Here we compare 7 crystals of space group P-62m by their minimum direct gap, effective hole mass and volume per atom. The values are not measured but calculated, with PBE in GPAW.

```
crystal     minimum direct gap (eV)  hole mass (mₑ)  volume per atom (Å³)
Ba2NaLiBi2                    0.432             0.1                36.021
Ba2NaLiSb2                    0.736             0.2                34.191
Ba2NaLiAs2                    0.685             0.3                29.470
Ba2NaLiP2                     0.813             0.3                27.543
Mg4PI5                        1.371             1.0                35.884
NaS                           1.648             1.1                22.864
LiO                           2.805             1.5                 8.549
```

Of all the crystals listed, Ba2NaLiBi2 has the largest volume per atom (36.021 Å³) and LiO the smallest (8.549 Å³). By and large, the effective hole mass falls as the volume per atom rises in this table, so that a larger volume per atom usually means a smaller effective hole mass. Compare Mg4PI5 with Ba2NaLiAs2. The volume per atom of Mg4PI5 is 35.884 Å³, that of Ba2NaLiAs2 29.470 Å³, and yet the effective hole mass of Mg4PI5 (1.0 mₑ) is larger than that of Ba2NaLiAs2 (0.3 mₑ).